Table of estimated Vickers hardness, Debye temperature and Poisson's ratio, calculated with PET-OMAD-S in UPET 0.3.1, covering 9 crystals that contain boron. Mean atomic mass comes straight from the formula, not from the calculations.

```
crystal            estimated Vickers hardness (GPa)  elastic Debye temperature (K)  Poisson's ratio  mean atomic mass (u)
InBSbP (P3m1)                                  6.43                            335           0.2583                  69.6
InB3Sb4 (Pmm2)                                 7.13                            329           0.2535                  79.3
Al2B4Sb2AsP3 (Cm)                              9.06                            489           0.2530                  42.4
Ga2BP3 (Cc)                                    9.64                            514           0.2372                  40.5
BSi2As (I-42d)                                11.20                            587           0.2162                  35.5
B4Sb2AsP (R3m)                                12.58                            524           0.2195                  49.1
B4SbAs2P (Pmm2)                               15.18                            604           0.1983                  43.2
AlBN2 (Cm)                                    24.89                           1149           0.2343                  16.5
B2PN (Cm)                                     26.95                           1194           0.1834                  16.7
```

Where the Debye temperature is higher, the estimated Vickers hardness tends to be higher as well. Compare InBSbP with InB3Sb4: InBSbP has the higher Debye temperature (335 K against 329 K) but the lower estimated Vickers hardness (6.43 GPa against 7.13 GPa).